### Computed volume per atom, Poisson's ratio and c-axis phonon-limited resistivity at 300 K across crystals that contain copper

Here we collect 12 crystals that contain copper and their volume per atom, Poisson's ratio and c-axis phonon-limited resistivity at 300 K. Every value was calculated with PBEsol, using the unnamed code.

<table>
<tr><th>crystal</th><th>structure</th><th>volume per atom (Å³)</th><th>Poisson's ratio</th><th>c-axis phonon-limited resistivity at 300 K (μΩ cm)</th></tr>
<tr><td>CuAgGe2</td><td>P-3m1</td><td>17.04</td><td>0.3651</td><td>20.78</td></tr>
<tr><td>Zr3Al3Cu2Pd</td><td>P-62m</td><td>16.58</td><td>0.2745</td><td>36.05</td></tr>
<tr><td>ScCu2</td><td>I4/mmm</td><td>14.52</td><td>0.3170</td><td>13.79</td></tr>
<tr><td>InCuAg2</td><td>I-4m2</td><td>16.42</td><td>0.3960</td><td>5.97</td></tr>
<tr><td>Al2CuAg</td><td>P3m1</td><td>14.97</td><td>0.3708</td><td>10.80</td></tr>
<tr><td>Cu2RhIr</td><td>P3m1</td><td>12.82</td><td>0.3092</td><td>12.84</td></tr>
<tr><td>CuAgIrRu</td><td>P3m1</td><td>13.97</td><td>0.3213</td><td>16.57</td></tr>
<tr><td>GaCuAg</td><td>P3m1</td><td>14.70</td><td>0.3865</td><td>9.10</td></tr>
<tr><td>Ti2AlCu</td><td>P4mm</td><td>14.85</td><td>0.2889</td><td>68.38</td></tr>
<tr><td>Cu2Mo</td><td>P6/mmm</td><td>12.59</td><td>0.3119</td><td>19.90</td></tr>
<tr><td>MgCu2</td><td>P6/mmm</td><td>13.87</td><td>0.3104</td><td>7.70</td></tr>
<tr><td>NiCu2Pt</td><td>I4/mmm</td><td>12.09</td><td>0.3680</td><td>7.57</td></tr>
</table>

Ti2AlCu comes out with the highest c-axis phonon-limited resistivity at 300 K, at 68.38 μΩ cm, while InCuAg2 has the lowest c-axis phonon-limited resistivity at 300 K, at 5.97 μΩ cm. There is a rough trend that the c-axis phonon-limited resistivity at 300 K is lower where the Poisson's ratio is higher. The trend breaks for CuAgGe2 and Cu2RhIr. CuAgGe2 has a Poisson's ratio of 0.3651 and Cu2RhIr one of 0.3092, yet the c-axis phonon-limited resistivity at 300 K is 20.78 μΩ cm for CuAgGe2 and 12.84 μΩ cm for Cu2RhIr, so higher for CuAgGe2. Likewise, CuAgIrRu has the higher Poisson's ratio when set against MgCu2 (0.3213 and 0.3104), yet its c-axis phonon-limited resistivity at 300 K is higher, with 16.57 μΩ cm for CuAgIrRu and 7.70 μΩ cm for MgCu2. The 3 crystals that contain aluminium have a mean c-axis phonon-limited resistivity at 300 K of 38.41 μΩ cm, the others one of 12.69 μΩ cm.